Calculated values: effective hole mass and minimum direct gap of crystals of space group Cm

The table below lists the effective hole mass and minimum direct gap of 6 crystals of space group Cm, calculated with revPBE in SIESTA. For the relaxation of the structures, which was done first, PBEsol was used. Unlike the other columns, the mean atomic mass is derived from the formula rather than from the calculations.

```
crystal	hole mass (mₑ)	mean atomic mass (u)	minimum direct gap (eV)
YSc2AlN4	0.49	32.7	1.340
Y2Sc2AlN5	0.54	36.5	0.925
Y2Sc2GaN5	0.61	40.7	1.180
Y2Sc2InN5	0.46	45.3	1.492
Al2GaIn3As3P3	0.18	65.5	1.255
Pt4Se3S5	0.82	98.1	1.029
```

There is a general tendency for the minimum direct gap to be smaller when the effective hole mass is larger. Compared with Al2GaIn3As3P3, YSc2AlN4 has a larger effective hole mass (0.49 mₑ versus 0.18 mₑ) but a larger minimum direct gap (1.340 eV versus 1.255 eV), contrary to the general pattern. Among these crystals, Pt4Se3S5 shows the largest effective hole mass (0.82 mₑ), while Al2GaIn3As3P3 shows the smallest (0.18 mₑ). Along Y2Sc2AlN5 0.54 mₑ, Y2Sc2GaN5 0.61 mₑ, Y2Sc2InN5 0.46 mₑ, where a single element is exchanged for the one below it in the periodic table, the effective hole mass follows no uniform direction. Taken as a group, the 3 crystals that contain aluminium average 0.40 mₑ in effective hole mass. The others average 0.63 mₑ.